Crystals that contain tin: shear modulus and maximum zone-centre phonon frequency without LO shift

The values of shear modulus and maximum zone-centre phonon frequency without LO shift in the table come from MACE-MPA-0 calculations in MACE 0.3.16 on 7 crystals that contain tin.

\begin{tabular}{lrrr}
\hline
crystal & structure & shear modulus (GPa) & max. phonon at Γ, no LO shift (cm⁻¹) \\
\hline
CuAuSn6Bi2 & C2 & 7.64 & 129.3 \\
La2AgAu4Sn & R-3m & 10.88 & 107.8 \\
CoCuSn8 & C222 & 17.41 & 176.2 \\
Sn3Pb4Te7 & C2/m & 20.33 & 124.8 \\
Sc2CoSnO6 & P-6m2 & 36.10 & 635.4 \\
Fe2SnPb & P-6m2 & 45.74 & 201.1 \\
SiSnC2 & P-4m2 & 84.54 & 637.5 \\
\hline
\end{tabular}

A higher shear modulus tends to go with a higher maximum zone-centre phonon frequency without LO shift in this set. La2AgAu4Sn and CuAuSn6Bi2 run against this tendency: La2AgAu4Sn has the higher shear modulus of the two (10.88 GPa against 7.64 GPa), yet its maximum zone-centre phonon frequency without LO shift, 107.8 cm⁻¹, is lower than that of CuAuSn6Bi2, 129.3 cm⁻¹. SiSnC2 shows the highest maximum zone-centre phonon frequency without LO shift in the table (637.5 cm⁻¹), while La2AgAu4Sn shows the lowest (107.8 cm⁻¹). These results leave open whether all of the crystals can be made. Several exist only on paper.